**Minimum optical phonon frequency, density, maximum zone-centre phonon frequency without LO shift and volume per atom computed for crystals of space group Cm that contain germanium**

Calculations with PET-MAD-S 1.6 in UPET gave the minimum optical phonon frequency, density, maximum zone-centre phonon frequency without LO shift and volume per atom of the 8 crystals of space group Cm that contain germanium listed here.

```
crystal	min. optical phonon at Γ (cm⁻¹)	density (g/cm³)	max. phonon at Γ, no LO shift (cm⁻¹)	volume per atom (Å³)
Ge2BiSbTe5	-89	6.27	165.2	32.80
Si4Ge4PbC	53	5.12	710.3	20.16
Si4Ge5Sn2C	54	4.70	565.5	21.35
Si5GeSn2	77	3.93	450.0	23.79
Si7Ge	103	2.73	503.4	20.45
W3MoSi7Ge	107	9.38	436.9	13.53
Si10GeC	115	2.72	669.8	18.60
Si3GeSnC3	164	4.68	720.9	13.82
```

The crystals with the higher minimum optical phonon frequency generally had the smaller volume per atom. Not every crystal followed this tendency. Si5GeSn2, with a minimum optical phonon frequency of 77 cm⁻¹, had a higher minimum optical phonon frequency than Si4Ge4PbC (53 cm⁻¹), yet its volume per atom of 23.79 Å³ was larger than the 20.16 Å³ of Si4Ge4PbC. Ge2BiSbTe5 showed the largest volume per atom in the table (32.80 Å³), while the smallest volume per atom, 13.53 Å³, was found for W3MoSi7Ge. The phonon frequencies in the table were recorded with imaginary values shown as negative ones. Any such value indicated that the structure was unstable in this form.